Here we give the transverse speed of sound and elastic constant C44 of 13 crystals that contain silicon. The values come from PET-OMAD-S calculations in UPET.

```
crystal     structure  transverse speed of sound (km/s)  C44 (GPa)
Zn4Si3GeN8        P-4                              4.55        153
ZnRu2Si        P4/mmm                              3.14        113
RuSi        CsCl type                              3.61         92
Hf2Si2SeS        P4mm                              3.05         84
Hf3Ti2Si3    P6_3/mcm                              2.93         68
MoSiC2         P6_3mc                              3.75         49
BaSi2          P4_132                              2.78         39
Hf3Si3N8         P31c                              2.42         34
Si3Ge5Sn2         R3m                              2.54         27
SiSn         wurtzite                              2.54         27
Ba3Si2       P4_32_12                              1.84         21
Pd3Si2          P-3m1                              1.74         18
SiSn2        I4_1/amd                              1.95         15
```

- The transverse speed of sound ranges from 1.74 km/s for Pd3Si2 to 4.55 km/s for Zn4Si3GeN8.
- In most cases, a crystal with a higher elastic constant C44 also has a higher transverse speed of sound. This is a tendency, not a law.
- MoSiC2 and ZnRu2Si are a counterexample. With 113 GPa against 49 GPa, ZnRu2Si has the higher elastic constant C44. But its transverse speed of sound is lower: 3.14 km/s, against 3.75 km/s for MoSiC2.